**Elastic constant C11 and Poisson's ratio of crystals that contain indium**

For 12 crystals that contain indium, the elastic constant C11 and Poisson's ratio were calculated with PET-OMat-S, using UPET 0.3.1, and the results are collected in the following table.

```
crystal     structure  C11 (GPa)  Poisson's ratio
InCo2        P6_3/mmc      180.8            0.417
Li2InPt         F-43m       80.7            0.370
LiInCuAu        F-43m       86.4            0.370
MgTiIn2N4       P-6m2      219.1            0.348
AlIn2As3        P-3m1       90.0            0.348
In3Co2Ni        P-3m1      188.7            0.345
VIn3O6             R3      263.3            0.336
Li2InPTe       P4/mmm       73.6            0.325
InFe3      Cu3Au type      152.4            0.311
LiInCdNi        F-43m       97.6            0.284
InAlSb2         P-4m2       77.5            0.278
In2Co3Te2        R-3m      127.9            0.264
```

InCo2 stands at the upper end of the range, with a Poisson's ratio of 0.417, and In2Co3Te2 at the lower end, with 0.264. Comparing the elastic constant C11 with the Poisson's ratio across the table reveals no consistent pattern.